Computed maximum shift of a host atom and outward shift of the neighbours of point defects in crystals that contain tellurium

In this experiment 21 point defects in crystals that contain tellurium were calculated with PET-OMat-S+D3(BJ) in UPET, and their maximum shift of a host atom and outward shift of the neighbours are set out below.

| crystal | crystal structure | defect | max. shift of a host atom (Å) | mean outward shift of neighbours (Å) |
|---|---|---|---|---|
| Bi3SbTe6 | – | Te vacancy (site 3 of 6), sheet, cell of 19 atoms | 0.525 | -0.2 |
| BiSb3Te3Se3 | R3m | Se vacancy (site 3 of 3), cell of 29 atoms | 0.523 | -0.2 |
| Ga2TeSe | P-6m2 | Ga vacancy (next to 1 Ga and 3 Se), cell of 31 atoms | 0.480 | -0.1 |
| Cd2TeSe | R3m | Cd vacancy (next to 1 Se and 3 Te), cell of 27 atoms | 0.446 | -0.4 |
| Ga3InTe4 | P3m1 | Te vacancy (site 1 of 4), cell of 31 atoms | 0.419 | -0.4 |
| Cd3Te2Se | P3m1 | Cd vacancy (next to 3 Se and 1 Te), cell of 23 atoms | 0.405 | -0.2 |
| GaInTe2 | – | Te vacancy (next to 3 Ga), sheet, cell of 35 atoms | 0.376 | -0.3 |
| Bi3SbTe5S | Pm | Te vacancy (site 5 of 5), cell of 29 atoms | 0.370 | -0.1 |
| Cd6TeSe2S3 | Cm | Cd vacancy (site 6 of 6), cell of 35 atoms | 0.272 | -0.2 |
| BiSb3Te3S3 | – | Bi-on-Te antisite (site 2 of 3), sheet, cell of 20 atoms | 0.244 | -0.1 |
| Sb2Te2S | R3m | Te vacancy (3-fold site), cell of 34 atoms | 0.191 | -0.2 |
| Bi2Sb4Te7Se2 | Cm | Sb vacancy (site 3 of 4), cell of 29 atoms | 0.173 | -0.1 |
| ZnCd2Te2S | P3m1 | Te-on-Cd antisite (next to 3 S and 1 Te), cell of 24 atoms | 0.168 | 0.1 |
| Ga2TeS | P-6m2 | Ga-on-S antisite, +1.5% biaxial strain in the (0001) plane, cell of 32 atoms | 0.154 | 0.0 |
| ZnCdTeSe | R3m | Cd-on-Zn antisite, cell of 28 atoms | 0.153 | 0.2 |
| Ga3InTe2S2 | P3m1 | Ga-on-Te antisite (site 2 of 2), cell of 32 atoms | 0.125 | 0.1 |
| WTeS | – | S-on-Te antisite, sheet, cell of 36 atoms | 0.109 | 0.0 |
| Ga4TeSeS2 | P3m1 | Te-on-S antisite (site 1 of 2), cell of 32 atoms | 0.103 | 0.1 |
| Mo4Te2Se3S3 | P3m1 | Se-on-S antisite (site 1 of 3), cell of 36 atoms | 0.046 | 0.0 |
| In4TeSe2S | R3m | Se-on-Te antisite, cell of 32 atoms | 0.045 | 0.0 |
| Ga2In2TeSe3 | P3m1 | Se-on-Te antisite, cell of 32 atoms | 0.037 | 0.0 |

The largest maximum shift of a host atom belongs to the Te vacancy in Bi3SbTe6 (0.525 Å) and the smallest to the Se-on-Te antisite in Ga2In2TeSe3 (0.037 Å). On the whole, the outward shift of the neighbours is smaller where the maximum shift of a host atom is larger. A departure from this is found for the Cd-on-Zn antisite in ZnCdTeSe and the Se-on-Te antisite in Ga2In2TeSe3. Although the maximum shift of a host atom of the Cd-on-Zn antisite in ZnCdTeSe is larger (0.153 Å versus 0.037 Å), its outward shift of the neighbours is larger (0.2 Å versus 0.0 Å). Dividing the table by whether the crystals contain sulfur gives a mean maximum shift of a host atom of 0.166 Å for the 11 that do and 0.354 Å for those that do not.